The table gives surface energy and mean nearest-neighbour distance for 8 films with (010) faces that contain arsenic, calculated with MACE-MPA-0 in MACE 0.3.16.

```
crystal          crystal structure    film  surface energy (J/m²)  mean nearest-neighbour distance (Å)
Al3AsP2(010)                  Imm2   5.9 Å                  0.839                                 2.34
Fe2SbAsS2(010)                  Pc  17.4 Å                  0.803                                 2.26
Ga5As3P2(010)                   Cm   5.9 Å                  0.632                                 2.39
AlGa2As3(010)                   Cm  12.1 Å                  0.622                                 2.46
AlGa3As2P2(010)                 Cm   4.0 Å                  0.610                                 2.36
Ga3AlAs4(010)                   Cm   6.1 Å                  0.602                                 2.45
Ga3SbAs2(010)                 Imm2  18.6 Å                  0.565                                 2.51
GaAlAs2(010)                    Cm   6.0 Å                  0.551                                 2.45
```

Of the crystals listed, Ga3SbAs2(010) has the largest mean nearest-neighbour distance (2.51 Å). The smallest belongs to Fe2SbAsS2(010) (2.26 Å). Crystals with a higher surface energy mostly have a smaller mean nearest-neighbour distance. Not every pair follows the tendency. AlGa2As3(010) has a higher surface energy than Ga3AlAs4(010) (0.622 J/m² and 0.602 J/m²), but its mean nearest-neighbour distance is larger (2.46 Å and 2.45 Å).